Here are defect formation energy and maximum gap near the Fermi level for 10 point defects in crystals that contain silicon. None of these are measured. They were calculated with PBEsol in ABINIT.

```json
[
  {"crystal": "TiSi3O8", "crystal structure": "Cmmm", "defect": "O vacancy (site 1 of 3), cell of 23 atoms", "defect formation energy (eV)": 5.871, "max. gap near the Fermi level (eV)": 1.128},
  {"crystal": "Ba3Si6N4O9", "crystal structure": "P3", "defect": "O vacancy (site 1 of 3), cell of 43 atoms", "defect formation energy (eV)": 5.563, "max. gap near the Fermi level (eV)": 4.302},
  {"crystal": "Si5GeN8", "crystal structure": "Pm", "defect": "N vacancy (site 1 of 8), cell of 27 atoms", "defect formation energy (eV)": 5.394, "max. gap near the Fermi level (eV)": 1.502},
  {"crystal": "Si3GeO8", "crystal structure": "Cmmm", "defect": "O vacancy (site 2 of 3), cell of 23 atoms", "defect formation energy (eV)": 5.347, "max. gap near the Fermi level (eV)": 3.000},
  {"crystal": "SiO2", "crystal structure": "I-4", "defect": "O vacancy (site 1 of 2), cell of 35 atoms", "defect formation energy (eV)": 5.265, "max. gap near the Fermi level (eV)": 5.550},
  {"crystal": "Cd2MoSiO7", "crystal structure": "Cm", "defect": "O vacancy (site 5 of 5), cell of 32 atoms", "defect formation energy (eV)": 4.165, "max. gap near the Fermi level (eV)": 1.089},
  {"crystal": "Si2GeO6", "crystal structure": "C2", "defect": "O vacancy (site 3 of 3), cell of 35 atoms", "defect formation energy (eV)": 4.105, "max. gap near the Fermi level (eV)": 4.573},
  {"crystal": "ZrSiC2", "crystal structure": "P3m1", "defect": "Si-on-Zr antisite (site 3 of 3), cell of 36 atoms", "defect formation energy (eV)": 0.035, "max. gap near the Fermi level (eV)": 0.283},
  {"crystal": "SiGeSn2O8", "crystal structure": "Immm", "defect": "Si-on-Sn antisite, cell of 24 atoms", "defect formation energy (eV)": -2.248, "max. gap near the Fermi level (eV)": 1.179},
  {"crystal": "Si3Ge3N8", "crystal structure": "P-6", "defect": "Si-on-Ge antisite, cell of 28 atoms", "defect formation energy (eV)": -2.546, "max. gap near the Fermi level (eV)": 3.230}
]
```

The largest maximum gap near the Fermi level in the table belongs to the O vacancy in SiO2. The smallest belongs to the Si-on-Zr antisite in ZrSiC2. In this table, defect formation energy and maximum gap near the Fermi level show no clear relation. Compare the O vacancy in Si3GeO8 and the O vacancy in SiO2. The defect formation energy is almost equal (5.347 eV, 5.265 eV). The maximum gap near the Fermi level is not (3.000 eV, 5.550 eV).